Calculated change in volume per atom and substitution energy across magnesium-doped crystals

Using r2SCAN in VASP, we calculated the change in volume per atom and substitution energy of 14 magnesium-doped crystals, and the results are listed below.

| crystal | crystal structure | defect | change in volume (%) | substitution energy (eV) |
|---|---|---|---|---|
| SiC | zinc blende | Mg-doped, cell of 54 atoms | 1.3 | 4.286 |
| ScAlN2 | Cm | Mg-doped, cell of 24 atoms | −0.6 | 3.556 |
| YScAl2N4 | P2/m | Mg-doped, cell of 32 atoms | −0.7 | 3.080 |
| CaLiP | P-62m | Mg-doped, cell of 27 atoms | 0.5 | 1.595 |
| Si10GeSn5 | P2 | Mg-doped, cell of 32 atoms | −0.1 | 1.114 |
| AlGa2AsP2 | P3m1 | Mg-doped, cell of 24 atoms | 1.1 | 1.102 |
| ScNi2 | cubic Laves | Mg-doped, cell of 24 atoms | −0.6 | 0.648 |
| AlGa2In3Sb6 | P3m1 | Mg-doped, cell of 36 atoms | −0.6 | 0.047 |
| NaNO3 | R-3c | Mg-doped, cell of 40 atoms | −3.0 | −0.057 |
| AgInTe2 | R-3m | Mg-doped, cell of 28 atoms | −0.7 | −0.651 |
| Ga2SbP | P3m1 | Mg-doped, cell of 36 atoms | 0.5 | −0.739 |
| CdGeP2 | I-42d | Mg-doped, cell of 32 atoms | −0.3 | −0.972 |
| Cu2O | Pn-3m | Mg-doped, cell of 24 atoms | 2.1 | −1.280 |
| ZnCd3Se2S2 | P3m1 | Mg-doped, cell of 32 atoms | 0.8 | −1.619 |

For substitution energy, the extremes are Mg-doped SiC (4.286 eV), with the highest value, and Mg-doped ZnCd3Se2S2 (−1.619 eV), with the lowest value. There is no obvious link between change in volume per atom and substitution energy among these crystals. The 3 crystals that contain scandium have a mean substitution energy of 2.428 eV. The rest average 0.257 eV.

Defects are treated as neutral, with energies taken relative to the pure elements as the source and sink of atoms.